For 9 elemental crystals, maximum zone-centre phonon frequency without LO shift, mean nearest-neighbour distance and band gap were calculated with VASP 6.6.1 at the rev-vdW-DF2 level, and the results are collected below.

| crystal | max. phonon at Γ, no LO shift (cm⁻¹) | mean nearest-neighbour distance (Å) | band gap (eV) |
|---|---|---|---|
| Ge (diamond) | 280 | 2.479 | 0.0 |
| C (Fmmm) | 1557 | 1.423 | 0.0 |
| Sn (P6_3/mmc) | 186 | 2.856 | 0.0 |
| Ge (P6_3/mmc) | 277 | 2.491 | 0.0 |
| C (R-3m) | 1575 | 1.424 | 0.0 |
| Si (P6_3/mmc) | 501 | 2.357 | 0.4 |
| Si (diamond) | 505 | 2.362 | 0.6 |
| S (P3_221) | 478 | 2.082 | 1.8 |
| C (diamond) | 1293 | 1.545 | 4.2 |

Where the mean nearest-neighbour distance is larger, the maximum zone-centre phonon frequency without LO shift is usually lower. For Si (diamond) and S, things go the other way: Si (diamond) leads in mean nearest-neighbour distance with 2.362 Å against 2.082 Å, but its maximum zone-centre phonon frequency without LO shift is higher, at 505 cm⁻¹ compared with 478 cm⁻¹. On average, the maximum zone-centre phonon frequency without LO shift comes to 1475 cm⁻¹ for the 3 crystals that contain carbon, against 371 cm⁻¹ for the rest.